Table of electron affinity, ionisation energy and minimum direct gap: films that contain nitrogen

For this sheet I ran LAK calculations in VASP 6.6.1 on 13 films that contain nitrogen. The table gives the resulting electron affinity, ionisation energy and minimum direct gap. The geometries come from a prior relaxation with r2SCAN.

```
crystal        crystal structure    film  electron affinity (eV)  ionisation energy (eV)  minimum direct gap (eV)
Li4HN(110)                I4_1/a   6.8 Å                     1.6                     3.4                     1.99
BaCSNCl(010)              P2_1/m   4.6 Å                     2.1                     6.8                     4.64
Hf2N2O(001)                 C2/c   9.6 Å                     2.1                     2.8                     1.01
AlN(110)               rock salt  15.7 Å                     3.0                     4.7                     1.75
YN(001)                rock salt   9.7 Å                     2.5                     3.4                     0.86
NaNO2(010)                  Imm2   5.4 Å                     3.8                     6.8                     2.99
B3P2N(100)                  Imm2   7.5 Å                     4.5                     5.9                     1.70
Al2PN(11-20)                P3m1   6.9 Å                     3.4                     5.6                     2.20
Sc4AlN5(010)                Immm   4.4 Å                     2.3                     3.7                     1.45
Li2CN2(100)               I4/mmm   7.3 Å                     1.3                     5.1                     3.83
CaCN2(11-20)                R-3m   7.4 Å                     1.5                     4.7                     3.43
ScGaN2(11-20)               P3m1   8.4 Å                     2.4                     4.5                     2.18
B4PN3(010)                    Cm   6.8 Å                     4.1                     5.9                     2.42
```

- Crystals with a larger minimum direct gap mostly have a higher ionisation energy as well.
- One counterexample is CaCN2(11-20) compared with B3P2N(100). Its minimum direct gap is larger (3.43 eV versus 1.70 eV), while its ionisation energy is lower (4.7 eV versus 5.9 eV).
- Likewise, Li2CN2(100) has a larger minimum direct gap than B4PN3(010) (3.83 eV against 2.42 eV), but I find its ionisation energy to be lower: 5.1 eV against 5.9 eV.
- The minimum direct gap ranges from 0.86 eV for YN(001) up to 4.64 eV for BaCSNCl(010).